For each of 6 crystals of three elements, the elastic constant C44, elastic constant C11 and maximum zone-centre phonon frequency without LO shift given in the table were obtained from SevenNet-l3i5 calculations carried out with SevenNet.

```
crystal,structure,C44 (GPa),C11 (GPa),"max. phonon at Γ, no LO shift (cm⁻¹)"
Ta2NbC3,P3,117.2,265.77,743.6
Hf7NbC4,R3m,48.1,218.61,638.5
Ta4CrC5,R-3m,171.3,481.87,631.5
VMoC,R3m,56.3,334.66,611.9
ScVZn2,P4/mmm,75.0,118.17,251.8
Cu2AuSn,P-6m2,20.9,86.21,244.1
```

Ta4CrC5 shows the highest elastic constant C44 in the set, 171.3 GPa, while the lowest elastic constant C44, 20.9 GPa, is found for Cu2AuSn. In the majority of cases, the crystals of higher elastic constant C44 are also those of higher elastic constant C11. An exception is Ta2NbC3. Its elastic constant C44 (117.2 GPa) is higher than that of VMoC (56.3 GPa), yet its elastic constant C11, 265.77 GPa, is lower than the 334.66 GPa of VMoC.